Calculations with r2SCAN in the unnamed plane-wave code gave the gap between filled and empty levels, change in volume per atom and distance to the site's neighbours shown below for 13 magnesium-doped crystals that contain selenium.

| crystal | crystal structure | defect | gap between filled and empty levels (eV) | change in volume (%) | mean distance to neighbours (Å) |
|---|---|---|---|---|---|
| Cd2TeSe | P3m1 | Mg-doped, cell of 32 atoms | 0.7 | -0.36 | 2.715 |
| Ga2Ag2TeSe3 | Fmm2 | Mg-doped, cell of 32 atoms | 0.0 | 0.55 | 2.615 |
| InAgSe2 | I-42d | Mg-doped, cell of 32 atoms | 0.0 | 0.84 | 2.613 |
| InCuSe2 | I-42d | Mg-doped, cell of 32 atoms | 0.0 | -0.78 | 2.570 |
| Cd5HgSe5S | R3 | Mg-doped, cell of 24 atoms | 1.0 | -0.80 | 2.561 |
| CdSe | rock salt | Mg-doped, cell of 54 atoms | 0.1 | -0.33 | 2.794 |
| Cu2ZnSnSe4 | I-4 | Mg-doped, cell of 40 atoms | 0.0 | -0.66 | 2.556 |
| CdAg2GeTe2Se2 | C2 | Mg-doped, cell of 32 atoms | 0.0 | 0.95 | 2.699 |
| Zn2SeS | R3m | Mg-doped, cell of 28 atoms | 2.2 | 1.08 | 2.483 |
| CdAg2SnSeS3 | Cm | Mg-doped, cell of 32 atoms | 0.0 | 0.56 | 2.500 |
| Zn2CdSe3 | P6_3mc | Mg-doped, cell of 36 atoms | 1.4 | 0.83 | 2.575 |
| PbSe | rock salt | Mg-doped, cell of 32 atoms | 0.7 | -1.68 | 2.891 |
| Cd6Se5S | R3 | Mg-doped, cell of 24 atoms | 1.3 | -0.76 | 2.575 |

Of all entries, Mg-doped Zn2SeS has the largest change in volume per atom (1.08 %). The smallest belongs to Mg-doped PbSe (-1.68 %). The change in volume per atom does not follow the distance to the site's neighbours in any clear way here. The distance to the site's neighbours of Mg-doped InCuSe2, 2.570 Å, is close to that of Mg-doped Zn2CdSe3, 2.575 Å. Their changes in volume per atom differ clearly: -0.78 % against 0.83 %.